The workflow computed densities of states near the Fermi level for 13 crystals of three elements. It used PBE as the method and FLEUR MaX-R8.1 as the program. The results are collected in the following table. The mean atomic mass is not a calculated result. It follows directly from the chemical formula.

| crystal | DOS within 0.2 eV of the Fermi level (states/eV per atom) | mean atomic mass (u) |
|---|---|---|
| Au4SbAs (P4mm) | 0.43 | 164 |
| HfTa2C3 (I4/mmm) | 0.29 | 96 |
| TaNbN (P4/nmm) | 0.57 | 96 |
| In2SbP (P-4m2) | 0.41 | 96 |
| Ni3Ag3Sn2 (Pm) | 0.51 | 92 |
| TaNiSi (half-Heusler) | 0.74 | 89 |
| WTeO2 (P4/mmm) | 0.14 | 86 |
| CoNiRu2 (P4/mmm) | 1.49 | 80 |
| ZrHfN2 (P-6m2) | 0.27 | 74 |
| InBAs2 (P-4m2) | 0.05 | 69 |
| Al4Ni3Pt (Pm) | 0.36 | 60 |
| ZnFe3N (Pm-3m) | 0.97 | 49 |
| ZrVN2 (P-6m2) | 0.51 | 43 |

The density of states near the Fermi level does not follow the mean atomic mass in any clear way here. Of the crystals in the table, 4 contain nickel. Their mean density of states near the Fermi level is 0.78 states/eV per atom. For the rest the mean is 0.40 states/eV per atom. The density of states near the Fermi level ranges from 0.05 states/eV per atom for InBAs2 to 1.49 states/eV per atom for CoNiRu2.